# Results for point defects in crystals that contain gallium: maximum gap near the Fermi level and maximum atomic spin moment

The table covers 17 point defects in crystals that contain gallium. Their maximum gap near the Fermi level and maximum atomic spin moment were obtained from calculations with r2SCAN in VASP 6.6.1. Structure relaxation was done separately, with PBEsol, before these calculations.

\begin{tabular}{lrrrr}
\hline
crystal & crystal structure & defect & max. gap near the Fermi level (eV) & max. spin moment of an atom (μB) \\
\hline
GaAgTe2 & I-42d & Co-doped, cell of 32 atoms & 0.44 & 1.97 \\
GaIn3Sb4 & P-43m & Hf-doped, cell of 32 atoms & 0.48 & 0.43 \\
Ga3In2N5 & R3m & N vacancy (site 1 of 5), cell of 29 atoms & 0.67 & 0.16 \\
Ga2CuAgO4 & P-6m2 & Ga vacancy, cell of 31 atoms & 0.83 & 0.30 \\
Al3Ga2InP6 & Cm & Ga vacancy (site 2 of 2), cell of 23 atoms & 1.16 & 0.20 \\
Sc2Al3GaN6 & Cm & N vacancy (next to 1 Al, 1 Ga and 2 Sc), cell of 35 atoms & 1.40 & 0.13 \\
BaGaBH2O3 & P6\_3/m & 25\% Ge & 1.51 & 0.24 \\
AlGaCu2O4 & P-3m1 & Cd-doped, cell of 32 atoms & 1.58 & 0.11 \\
AlGa5Se3S3 & – & Se-on-Ga antisite (next to 1 Al, 2 S and 1 Se), sheet, cell of 36 atoms & 1.69 & 0.14 \\
InGaZnO4 & R3m & Zn vacancy, cell of 27 atoms & 1.76 & 0.45 \\
Sc2AlGaN4 & I-4 & Ga vacancy, cell of 31 atoms & 2.26 & 0.18 \\
GaInO3 & R3c & 25\% Mo & 2.51 & 2.44 \\
Mg2Ga3InO8 & R-3m & Mg vacancy, cell of 27 atoms & 2.97 & 0.44 \\
AlGa3O6 & Cm & 16.7\% Zn & 3.23 & 0.16 \\
ScAl2GaO6 & Cm & Al vacancy (site 2 of 2), cell of 29 atoms & 3.45 & 0.72 \\
Sc2GaInO6 & R3 & Cd-doped, cell of 40 atoms & 3.89 & 0.12 \\
ScAlGa2O6 & R3 & Cd-doped, cell of 40 atoms & 4.19 & 0.11 \\
\hline
\end{tabular}

Sorting by maximum atomic spin moment leaves the maximum gap near the Fermi level without a recognizable pattern.